This table gives the elastic constants C13 of 21 crystals that contain silver as calculated with MACE-MPA-0 in MACE. The mean atomic mass is given for reference and is obtained from the formula alone.

| crystal | structure | C13 (GPa) | mean atomic mass (u) |
|---|---|---|---|
| Al6CoAg | P-6m2 | 42.0 | 41.09 |
| ScAl5Ag6O12 | P-31m | 63.0 | 42.46 |
| TiCo6AgC2 | P4/mmm | 118.4 | 53.34 |
| NaAgBrCl | R3m | 18.7 | 61.55 |
| InAgO2 | R-3m | 67.8 | 63.67 |
| ScAgPBr | R3m | -3.1 | 65.93 |
| AlCuAg | I4mm | 94.2 | 66.13 |
| Na3Ag3I2O2 | P-4m2 | 32.6 | 67.84 |
| NaLu2AgO4 | I-4m2 | 75.4 | 68.10 |
| Li4AlAgPt2 | R-3m | 32.0 | 69.10 |
| Hf2Ag2O5 | P4/mmm | 72.0 | 72.52 |
| AgSbS2 | R3m | 17.5 | 73.44 |
| CoCu2Ag | P6/mmm | 44.8 | 73.47 |
| Ni2Cu3AgSn2 | R3m | 88.5 | 81.66 |
| NiCu3Ag2Sn2 | R3m | 75.1 | 87.81 |
| NiAgSn | I4/mmm | 59.7 | 95.09 |
| AlAgSnTe4 | I-4 | 21.4 | 109.14 |
| CdAg2Sn | P3m1 | 40.3 | 111.72 |
| BaAgBi | P6_3/mmc | 15.4 | 151.39 |
| La2GaAgAu4 | R-3m | 54.8 | 155.41 |
| InAgBi2 | P-6m2 | 38.5 | 160.16 |

The mean atomic mass and the elastic constant C13 show no clear relation in this table. In the elastic constant C13 column, the top value is found for TiCo6AgC2 and the bottom value for ScAgPBr, 118.4 GPa and -3.1 GPa respectively.